What follows is a table of 15 cadmium-doped crystals with their distance to the site's neighbours, change in volume per atom and maximum gap near the Fermi level. None of the values is measured. All were calculated at the PBEsol level using VASP 6.6.1.

| crystal | crystal structure | defect | mean distance to neighbours (Å) | change in volume (%) | max. gap near the Fermi level (eV) |
|---|---|---|---|---|---|
| AlInP2 | P-4m2 | Cd-doped, cell of 32 atoms | 2.53 | 1.2 | 1.5 |
| Sc2Si2O7 | Fd-3m | Cd-doped, cell of 44 atoms | 2.14 | 1.3 | 3.7 |
| AlGaO3 | R-3 | Cd-doped, cell of 40 atoms | 2.20 | 2.4 | 3.5 |
| ScGa2InO6 | R3 | Cd-doped, cell of 40 atoms | 2.21 | 2.2 | 2.2 |
| LaYAl2O6 | R32 | Cd-doped, cell of 40 atoms | 2.15 | 4.4 | 4.4 |
| Sc2Ga2InN5 | R3m | Cd-doped, cell of 40 atoms | 2.30 | 1.8 | 1.5 |
| AlB2N3 | I-4m2 | Cd-doped, cell of 30 atoms | 2.05 | 2.9 | 2.8 |
| Ba2ZnSb2 | Ibam | Cd-doped, cell of 30 atoms | 2.86 | 1.1 | 0.3 |
| AlIn5P6 | P-4m2 | Cd-doped, cell of 48 atoms | 2.53 | 0.8 | 0.8 |
| CaAgPO4 | Cmcm | Cd-doped, cell of 28 atoms | 2.45 | 1.3 | 1.3 |
| YAlO3 | Imma | Cd-doped, cell of 40 atoms | 2.34 | 0.1 | 4.3 |
| ScAl4InN6 | Cm | Cd-doped, cell of 36 atoms | 2.18 | 2.5 | 2.2 |
| Mg2SeS | R3m | Cd-doped, cell of 28 atoms | 2.57 | 0.6 | 2.4 |
| YAl2GaN4 | P-42m | Cd-doped, cell of 32 atoms | 2.25 | 2.3 | 1.6 |
| Zn2SeS | P-4m2 | Cd-doped, cell of 32 atoms | 2.50 | 1.6 | 1.5 |

On the whole, crystals with a larger maximum gap near the Fermi level have a smaller distance to the site's neighbours, though there are exceptions. One exception is Cd-doped YAlO3 compared with Cd-doped ScAl4InN6. Although the maximum gap near the Fermi level of Cd-doped YAlO3 is larger, at 4.3 eV against 2.2 eV, its distance to the site's neighbours of 2.34 Å is larger than the 2.18 Å of Cd-doped ScAl4InN6. Among the crystals, 6 contain oxygen. Their mean maximum gap near the Fermi level is 3.2 eV, whereas that of the others is 1.6 eV.